Computed defect formation energy and density of states near the Fermi level of selected point defects in crystals that contain ruthenium

The table lists the defect formation energy and density of states near the Fermi level of 15 point defects in crystals that contain ruthenium. All values were calculated with PBE in VASP.

<table>
<tr><th>crystal</th><th>crystal structure</th><th>defect</th><th>defect formation energy (eV)</th><th>DOS within 0.4 eV of the Fermi level (states/eV per atom)</th></tr>
<tr><td>Ir3RuO8</td><td>Cmmm</td><td>O vacancy (site 1 of 3), cell of 23 atoms</td><td>3.3</td><td>0.49</td></tr>
<tr><td>ZrRu</td><td>CsCl type</td><td>Ru-on-Zr antisite, cell of 32 atoms</td><td>4.0</td><td>0.51</td></tr>
<tr><td>Ti4TaNbRu6</td><td>I4mm</td><td>Ta-on-Ru antisite (next to 2 Nb and 6 Ti), cell of 24 atoms</td><td>0.8</td><td>0.46</td></tr>
<tr><td>TiIr2RuO8</td><td>Cmm2</td><td>Ti-on-Ir antisite (site 2 of 2), cell of 24 atoms</td><td>-6.4</td><td>0.49</td></tr>
<tr><td>LuRu2Si2</td><td>I4/mmm</td><td>Lu-on-Ru antisite, cell of 25 atoms</td><td>2.7</td><td>0.53</td></tr>
<tr><td>RuO2</td><td>P4_2/mnm</td><td>O vacancy, cell of 23 atoms</td><td>2.0</td><td>0.73</td></tr>
<tr><td>Al2CuRu</td><td>P4/mmm</td><td>C interstitial, cell of 33 atoms</td><td>2.6</td><td>0.30</td></tr>
<tr><td>IrRu</td><td>P4/mmm</td><td>Ru-on-Ir antisite, cell of 32 atoms</td><td>0.1</td><td>0.97</td></tr>
<tr><td>Al2NiAgRu</td><td>I4mm</td><td>Al-on-Ag antisite, cell of 25 atoms</td><td>-1.8</td><td>0.45</td></tr>
<tr><td>Ru5Si3</td><td>Pbam</td><td>Si vacancy (13-fold site), cell of 31 atoms</td><td>3.5</td><td>0.82</td></tr>
<tr><td>RuWN2</td><td>P3m1</td><td>W vacancy (site 1 of 2), cell of 31 atoms</td><td>-0.6</td><td>0.57</td></tr>
<tr><td>Al6Cu2Ru</td><td>P-3m1</td><td>Cu vacancy, cell of 35 atoms</td><td>1.0</td><td>0.37</td></tr>
<tr><td>TiRu</td><td>CsCl type</td><td>N interstitial, cell of 33 atoms</td><td>0.1</td><td>0.34</td></tr>
<tr><td>Ti2TaAl8Ru</td><td>Amm2</td><td>Ta-on-Ti antisite (site 2 of 2), cell of 36 atoms</td><td>0.6</td><td>0.51</td></tr>
<tr><td>LaRuSi</td><td>P4/nmm</td><td>La vacancy, cell of 23 atoms</td><td>2.9</td><td>0.67</td></tr>
</table>

Sorting the crystals by defect formation energy does not put them in any clear order of density of states near the Fermi level. Split the table into the 4 crystals that contain aluminium and the others. The mean density of states near the Fermi level is 0.41 states/eV per atom in the first group. It is 0.60 states/eV per atom in the second.